The table below gives the minimum direct gaps of 9 crystals that contain indium, calculated with LDA in Elk. Keep in mind that the structures were not relaxed with the same method: the relaxation was done with PBE+D3(BJ). The mean atomic mass in the table is not a calculated result. It follows directly from the chemical formula.

| crystal | structure | minimum direct gap (eV) | mean atomic mass (u) |
|---|---|---|---|
| GaInSe2 | P-3m1 | 0.20 | 85.6 |
| GaInSe2 | P-6m2 | 0.21 | 85.6 |
| InS | P-6m2 | 0.51 | 73.4 |
| InTeCl | P6_3mc | 0.64 | 92.6 |
| In2S3 | R-3m | 0.78 | 65.2 |
| Ga3InSeS3 | P3m1 | 0.87 | 62.4 |
| InSbTeSe2 | R3m | 0.96 | 104.4 |
| In2SeS | P2_1/m | 1.07 | 85.2 |
| InS | C2/m | 1.32 | 73.4 |

The largest minimum direct gap in the table belongs to InS (C2/m), at 1.32 eV, and the smallest to GaInSe2 (P-3m1), at 0.20 eV. Sorting the table by minimum direct gap does not put the mean atomic mass in any recognisable order.